### Work function, density of states near the Fermi level, surface energy and band gap for a set of films that contain tellurium

For 10 films that contain tellurium, we calculated work function, density of states near the Fermi level, surface energy and band gap with PBEsol, using the unnamed plane-wave code. The results are given in the following table.

| crystal | crystal structure | film | work function (eV) | DOS within 0.2 eV of the Fermi level (states/eV per atom) | surface energy (J/m²) | band gap (eV) |
|---|---|---|---|---|---|---|
| Ti5Te2Se2(110) | C2/m | 10.0 Å | 3.59 | 0.983 | 1.440 | 0.0 |
| Pt2TeSe2S(010) | Cm | 7.6 Å | 5.06 | 0.570 | 1.041 | 0.0 |
| BaMo3Te3(0001) | P6_3/m | 6.8 Å | 3.26 | 0.911 | 0.894 | 0.0 |
| Sc5GeTe4(100) | I4/m | 4.6 Å | 3.58 | 0.815 | 0.832 | 0.0 |
| PdTe2(11-20) | CdI2 type | 6.1 Å | 4.89 | 0.388 | 0.695 | 0.0 |
| Ta2NbTe6(010) | C2/m | 5.4 Å | 5.12 | 0.658 | 0.676 | 0.0 |
| CoTe2(010) | Pnnm | 18.6 Å | 4.73 | 0.573 | 0.472 | 0.0 |
| AuPd2Te6(11-20) | P-31m | 14.2 Å | 4.66 | 0.360 | 0.457 | 0.0 |
| GeSb2Te4(10-11) | R-3m | 3.7 Å | 4.89 | 0.507 | 0.428 | 0.0 |
| In2Te(010) | C2/m | 10.9 Å | 4.18 | 0.352 | 0.347 | 0.0 |

The surface energy and the density of states near the Fermi level tend to rise together: a higher surface energy usually comes with a higher density of states near the Fermi level. Against this trend, Pt2TeSe2S(010) has a higher surface energy than Sc5GeTe4(100) (1.041 J/m² versus 0.832 J/m²), and still the density of states near the Fermi level of Pt2TeSe2S(010) is lower: 0.570 states/eV per atom against 0.815 states/eV per atom.